**Tabulated densities for crystals that contain ruthenium**

Here we turn to 9 crystals that contain ruthenium. Their densities, as listed in the table, come from calculations with optPBE-vdW performed in VASP 6.6.1. Unlike the other columns, the mean atomic mass requires no calculation, since it is fixed by the formula.

```
crystal    structure  density (g/cm³)  mean atomic mass (u)
Ru2SiGe      Heusler             9.29                 75.71
Ru2SiGe        P-3m1             9.29                 75.71
Ru2SiGe         P3m1             9.29                 75.71
Ru2SiGe3        P3m1             7.06                 74.69
Ba2LuRuO6      Fm-3m             7.36                 64.67
Ba2LaRuO6        R-3             6.33                 61.06
Al3Ru2         P-3m1             5.98                 56.62
Al3NiCuRu       P3m1             6.42                 50.71
Al3CoNiRu       P3m1             6.62                 49.94
```

- Where the density is higher, the mean atomic mass is usually higher too.
- The tendency is not without exceptions. Thus Al3CoNiRu has a higher density than Ba2LaRuO6 (6.62 g/cm³ against 6.33 g/cm³), yet its mean atomic mass is lower: 49.94 u compared with 61.06 u.
- Heavier atoms would by themselves make Ba2LaRuO6 denser than Al3CoNiRu. The volume per atom, however, is 16.022 Å³ for Ba2LaRuO6 and only 12.518 Å³ for Al3CoNiRu, and because density is mass over volume per atom, the larger volume gives Ba2LaRuO6 the lower density.

Whether every crystal listed here can actually be made is not something such calculations reveal, and some are known only on paper.